For 10 crystals that contain tin, the density and volume per atom were calculated with PBE. The calculations were run in VASP, and the results are collected in the table below. Mean atomic masses are taken from the formula of each crystal.

```
crystal	structure	density (g/cm³)	volume per atom (Å³)	mean atomic mass (u)
Si2Sn3	P-6m2	5.79	23.7	82
CsSnBr3	cubic perovskite	3.98	41.0	98
CaSn3N2	P6/mmm	5.96	19.7	71
SnO3	I4/mmm	6.78	10.2	42
SnSe	P4/mmm	6.57	25.0	99
Si3Sn2	P-62m	3.38	31.6	64
Sn4S	Pm-3m	5.43	31.0	101
Sn3SbSe	Pm-3m	5.00	37.0	111
SnO	WC type	5.94	18.8	67
Si3Sn2	I-43m	5.06	21.1	64
```

The density ranges from 3.38 g/cm³ for Si3Sn2 (P-62m) to 6.78 g/cm³ for SnO3. In general, the density falls as the volume per atom rises, though not in every case. SnSe and SnO run against this tendency. SnSe has the larger volume per atom (25.0 Å³ against 18.8 Å³), yet its density is higher (6.57 g/cm³ against 5.94 g/cm³). The density of SnSe exceeds that of SnO despite its larger volume per atom. The explanation lies in the mean atomic mass. For SnSe it is 99 u, and for SnO it is 67 u. Density is this mass divided by the volume per atom, so the heavier atoms of SnSe account for the difference. Among the 3 entries that contain silicon, the mean density is 4.74 g/cm³. Among the other entries, it is 5.67 g/cm³.